We calculated the mean nearest-neighbour distance and surface energy for 13 films with (001) faces that contain vanadium with PET-OMat-S in UPET 0.3.1. The results are given in the table.

```
crystal,crystal structure,film,mean nearest-neighbour distance (Å),surface energy (J/m²)
HfVN2(001),Pmmn,15.3 Å,2.1281,1.750
V(001),bcc,10.4 Å,2.5411,2.411
VNiPt(001),C2/c,10.7 Å,2.5560,2.049
VW2Si6(001),Immm,9.5 Å,2.5412,2.617
V4GaS8(001),F-43m,14.4 Å,2.2883,0.277
VFeSi2(001),P2_1,9.1 Å,2.3266,2.498
Nb2VSi6(001),C222,13.0 Å,2.5272,1.861
VS(001),Pnma,5.7 Å,2.3391,0.746
HfVO4(001),P2_1/c,15.3 Å,1.9245,1.122
BiVO4(001),I4_1/a,11.6 Å,1.8505,0.320
Sr2VO4(001),I4/mmm,18.9 Å,2.1182,0.574
VPt2(001),Immm,12.6 Å,2.6973,2.050
VO2(001),rutile,5.6 Å,1.8352,1.226
```

Crystals with a higher surface energy mostly had a larger mean nearest-neighbour distance as well, though the tendency was not strict. One exception was VO2(001). Its surface energy of 1.226 J/m² was higher than the 0.277 J/m² of V4GaS8(001), but its mean nearest-neighbour distance of 1.8352 Å was smaller than the 2.2883 Å of V4GaS8(001). The comparison of HfVN2(001) and VS(001) gave a further exception. For HfVN2(001) the surface energy came out higher, at 1.750 J/m² against 0.746 J/m², and the mean nearest-neighbour distance came out smaller, at 2.1281 Å against 2.3391 Å. Reading down the column, we found the largest mean nearest-neighbour distance for VPt2(001) (2.6973 Å) and the smallest mean nearest-neighbour distance for VO2(001) (1.8352 Å).